Below you will find 16 crystals that contain selenium. Their band gap and effective hole mass were calculated with PBEsol, and GPAW with local orbitals was the program used. For the geometry, the structures were taken as relaxed earlier with r2SCAN. The mean atomic mass in the table is not a calculated result. It follows directly from the chemical formula. These results do not tell us which of the crystals can be made. Some of them have only ever existed on paper.

| crystal | band gap (eV) | hole mass (mₑ) | mean atomic mass (u) |
|---|---|---|---|
| Be2SeS (I-42d) | 3.68 | 0.557 | 32.3 |
| LiGa2CuSe4 (I-4) | 0.88 | 0.357 | 65.7 |
| NaInSe2 (I-42d) | 1.41 | 0.498 | 73.9 |
| Hf2Pt2SeS7 (Cm) | 0.49 | 0.549 | 87.5 |
| Li2MgSnSe3S (Pc) | 1.97 | 0.597 | 53.2 |
| TiGeSn2Se4S4 (C2) | 0.95 | 0.807 | 66.8 |
| Li2MgSnSe4 (Pc) | 1.85 | 0.562 | 59.1 |
| Mg2Zn2SeS3 (Pmm2) | 2.07 | 0.719 | 44.3 |
| MgZn3SeS3 (Pm) | 1.90 | 0.379 | 49.4 |
| ZrGeSn2Se4S4 (C2) | 1.24 | 1.315 | 70.4 |
| Li2MgSnSe2S2 (Pc) | 2.12 | 0.644 | 47.4 |
| Zn4SeS3 (Pmm2) | 1.68 | 0.326 | 54.6 |
| Mg2Cd2Te2SeS (Pmm2) | 1.02 | 0.284 | 80.0 |
| Zn2Pb2Se3S (Pm) | 0.85 | 0.608 | 101.8 |
| Be4Te3Se (P-4m2) | 2.87 | 0.295 | 62.2 |
| Zn2Cd2Se3S (Pm) | 0.81 | 0.237 | 78.1 |

It is worth checking whether effective hole mass and mean atomic mass are related. For these crystals, no clear link can be seen. If we average separately, the 5 crystals that contain tin reach a mean effective hole mass of 0.785 mₑ, and the rest reach 0.437 mₑ. Look at Be2SeS next to Hf2Pt2SeS7. Both have about the same effective hole mass (0.557 mₑ against 0.549 mₑ), but the mean atomic mass is 32.3 u for Be2SeS and 87.5 u for Hf2Pt2SeS7.